**Crystals that contain potassium: minimum optical phonon frequency, maximum zone-centre phonon frequency without LO shift and volume per atom**

The table below lists the minimum optical phonon frequency, maximum zone-centre phonon frequency without LO shift and volume per atom of 10 crystals that contain potassium. I calculated all values with r2SCAN in the unnamed code.

| crystal | min. optical phonon at Γ (cm⁻¹) | max. phonon at Γ, no LO shift (cm⁻¹) | volume per atom (Å³) |
|---|---|---|---|
| K4PCl (R-3m) | 58.77 | 225.4 | 37.99 |
| KLiTa2O6 (R3) | 40.05 | 950.2 | 12.37 |
| K4ZnP2 (R-3m) | 53.92 | 418.7 | 34.15 |
| KLaHf2S6 (P4/mmm) | -94.48 | 446.4 | 24.19 |
| KNaTa2S6 (P4/mmm) | -73.76 | 440.8 | 22.46 |
| K4PBr (R-3m) | 49.66 | 221.8 | 40.45 |
| K2SiF6 (Fm-3m) | 68.85 | 733.2 | 14.41 |
| KBiS2 (R-3m) | 61.10 | 254.3 | 27.28 |
| ThKCuS3 (Cmcm) | 48.77 | 334.3 | 25.11 |
| KTaO2 (P6_3/mmc) | 54.27 | 653.2 | 12.53 |

Crystals with a higher maximum zone-centre phonon frequency without LO shift mostly turn out to have a smaller volume per atom. The tendency does not hold for K4ZnP2 compared with KBiS2. Although the maximum zone-centre phonon frequency without LO shift of K4ZnP2 is higher (418.7 cm⁻¹ against 254.3 cm⁻¹), its volume per atom, 34.15 Å³, is larger than the 27.28 Å³ of KBiS2. I list imaginary frequencies as negative numbers in the table. Wherever one appears, the structure is not stable as it stands.